Crystals of the CdI2 type: Fermi velocity, lattice parameter c and density

For 8 crystals of the CdI2 type, the Fermi velocity, lattice parameter c and density were calculated with PBEsol using CP2K, and the results are collected in the table below.

| crystal | mean Fermi velocity (×10⁵ m/s) | c (Å) | density (g/cm³) |
|---|---|---|---|
| PdPt2 | 3.6 | 6.795 | 18.422 |
| AuPt2 | 4.2 | 6.938 | 20.775 |
| Ta2C | 4.6 | 4.929 | 15.200 |
| PtTe2 | 5.6 | 5.250 | 9.896 |
| PdTe2 | 6.7 | 5.189 | 8.060 |
| W2C | 7.0 | 4.635 | 17.087 |
| WMo2 | 7.7 | 2.718 | 13.452 |
| Hg2H | 11.2 | 4.482 | 12.889 |

As a rule, though not without exceptions, the crystals with a higher Fermi velocity are those with a smaller lattice parameter c. One departure from the trend involves AuPt2 and PdPt2. The Fermi velocity is 4.2 ×10⁵ m/s for AuPt2 and 3.6 ×10⁵ m/s for PdPt2, whereas the lattice parameter c is 6.938 Å and 6.795 Å respectively, so the lattice parameter c of AuPt2 is larger despite its higher Fermi velocity. Splitting the table, the 3 entries that contain platinum average 6.328 Å in lattice parameter c, compared with 4.391 Å for the others.